**The lattice parameter b and mean nearest-neighbour distance of crystals of space group F222 from calculation**

Calculations with SIESTA at the LDA level supply the lattice parameter b and mean nearest-neighbour distance of the 10 crystals of space group F222 assembled in the table.

```
crystal     b (Å)  mean nearest-neighbour distance (Å)
ScTaIn2As2   9.06                                 2.78
ZrTiSi4      8.35                                 2.58
ScVAl2Sb2    9.01                                 2.75
TiMoSi4      8.12                                 2.49
TiNbSi4      8.20                                 2.52
ScTaAl2As2   8.70                                 2.66
SnPb         8.42                                 3.08
HfVAl2Sb2    8.98                                 2.74
ScTaCd2As2   8.89                                 2.76
ScTaGa2As2   8.71                                 2.65
```

On the whole, the lattice parameter b and the mean nearest-neighbour distance rise together: where the lattice parameter b is larger, the mean nearest-neighbour distance is usually larger too. A counterexample is provided by HfVAl2Sb2, whose lattice parameter b is larger than that of SnPb (8.98 Å against 8.42 Å) while its mean nearest-neighbour distance is smaller (2.74 Å against 3.08 Å). Of the crystals in the table, SnPb has the largest mean nearest-neighbour distance, at 3.08 Å, while TiMoSi4 has the smallest, at 2.49 Å.